Calculated with PBE+rVV10L in VASP, the Fermi velocity and volume per atom of 9 crystals of space group P3m1 are summarized in the following table. The mean atomic mass is not a calculated quantity but follows directly from the chemical formula.

\begin{tabular}{lrrr}
\hline
crystal & mean Fermi velocity (×10⁵ m/s) & volume per atom (Å³) & mean atomic mass (u) \\
\hline
HfTeS & 3.7 & 26.400 & 113 \\
CdSnSb2 & 3.3 & 35.617 & 119 \\
TiTeS & 3.0 & 23.185 & 69 \\
Ti2AlCu & 2.6 & 15.548 & 47 \\
Ti2AlRu & 2.6 & 15.778 & 56 \\
Ti2AlAg & 2.6 & 16.853 & 58 \\
Ti2AlPt & 2.5 & 16.107 & 79 \\
IrTeO & 2.3 & 17.003 & 112 \\
TiTeO & 1.9 & 18.906 & 64 \\
\hline
\end{tabular}

CdSnSb2 shows the largest volume per atom in the set, 35.617 Å³, and Ti2AlCu the smallest, 15.548 Å³. Across the table, volume per atom and mean atomic mass broadly rise together.

Exceptions do occur. TiTeS has a larger volume per atom than IrTeO (23.185 Å³ against 17.003 Å³), yet its mean atomic mass is lower (69 u against 112 u). Of the crystals in the table, 6 contain titanium. Their mean volume per atom is 17.730 Å³, whereas that of the others is 26.340 Å³. Although their volumes per atom are almost equal, 16.853 Å³ for Ti2AlAg and 17.003 Å³ for IrTeO, the mean atomic masses differ markedly: 58 u against 112 u.